For 13 crystals that contain tin, the formation energy, volume per atom and density were calculated with vdW-DF-cx, using SIESTA, and are given in the following table. The mean atomic mass is determined by the formula alone and requires no calculation.

| crystal | structure | formation energy (eV/atom) | volume per atom (Å³) | mean atomic mass (u) | density (g/cm³) |
|---|---|---|---|---|---|
| Si5Sn | R32 | 0.3950 | 18.07 | 43 | 3.968 |
| TiSnF8 | Cmmm | −2.9218 | 13.06 | 32 | 4.052 |
| VSnS4 | P2/m | −0.7736 | 19.90 | 50 | 4.144 |
| Sc2SnTe4 | R-3m | −0.3820 | 31.78 | 103 | 5.367 |
| SiSn3Pb | R3m | 0.2076 | 33.71 | 118 | 5.826 |
| GeSnTeSe | P4/mmm | −0.2969 | 27.39 | 99 | 6.032 |
| WSnS4 | P-6m2 | −0.6406 | 19.64 | 72 | 6.072 |
| SnO | P4/nmm | −1.3987 | 17.94 | 67 | 6.233 |
| Ge2SnPb | P-4m2 | 0.1613 | 31.18 | 118 | 6.272 |
| In4SnC2 | R3m | 0.7429 | 21.75 | 86 | 6.564 |
| HfCu2SnO4 | Cm | −1.6115 | 13.52 | 61 | 7.496 |
| Au2SnPbS5 | P3m1 | −0.2531 | 21.04 | 98 | 7.719 |
| Ni3Ag3Sn2 | P4mm | 0.0098 | 15.69 | 92 | 9.754 |

Crystals with a higher mean atomic mass tend to have a larger volume per atom as well. A counterexample is provided by Ni3Ag3Sn2 and VSnS4. The mean atomic mass is 92 u for Ni3Ag3Sn2 and 50 u for VSnS4, so that of Ni3Ag3Sn2 is higher. The volume per atom is 15.69 Å³ for Ni3Ag3Sn2 and 19.90 Å³ for VSnS4, so that of Ni3Ag3Sn2 is smaller. Likewise, HfCu2SnO4 has a higher mean atomic mass than Si5Sn, at 61 u compared with 43 u, but the volume per atom of HfCu2SnO4 (13.52 Å³) is smaller than that of Si5Sn (18.07 Å³). With respect to the volume per atom, the extremes are SiSn3Pb at 33.71 Å³ and TiSnF8 at 13.06 Å³. A mean volume per atom of 28.64 Å³ is found for the 3 crystals that contain lead, and one of 19.87 Å³ for the rest.